Data on distance to the site's neighbours, change in volume per atom and gap between filled and empty levels for selenium-doped crystals that contain oxygen

For each of 8 selenium-doped crystals that contain oxygen, the table gives distance to the site's neighbours, change in volume per atom and gap between filled and empty levels. The values come from calculations with r2SCAN, carried out in the unnamed plane-wave code.

| crystal | crystal structure | defect | mean distance to neighbours (Å) | change in volume (%) | gap between filled and empty levels (eV) |
|---|---|---|---|---|---|
| LiTaO3 | R3c | Se-doped, cell of 40 atoms | 2.524 | 3.29 | 0.0 |
| SrRu2O6 | P-31m | Se-doped, cell of 27 atoms | 2.398 | 3.31 | 0.0 |
| Ga2O3 | C2/m | Se-doped, cell of 40 atoms | 2.091 | 3.35 | 0.0 |
| Sr3MoO6 | P2_1/c | Se-doped, cell of 40 atoms | 2.645 | 3.38 | 2.1 |
| Sr2Hf3O8 | C2/m | Se-doped, cell of 26 atoms | 2.629 | 3.82 | 4.0 |
| BaLa2PdO5 | P4/mbm | Se-doped, cell of 36 atoms | 2.305 | 4.05 | 2.4 |
| Ba2SnO4 | I4/mmm | Se-doped, cell of 35 atoms | 2.492 | 5.72 | 2.8 |
| Li2O | Pnma | Se-doped, cell of 48 atoms | 2.342 | 8.02 | 5.7 |

Crystals with a larger change in volume per atom tend to have a larger gap between filled and empty levels. An exception is Se-doped BaLa2PdO5: its change in volume per atom is larger than that of Se-doped Sr2Hf3O8 (4.05 % against 3.82 %), but its gap between filled and empty levels is smaller (2.4 eV against 4.0 eV).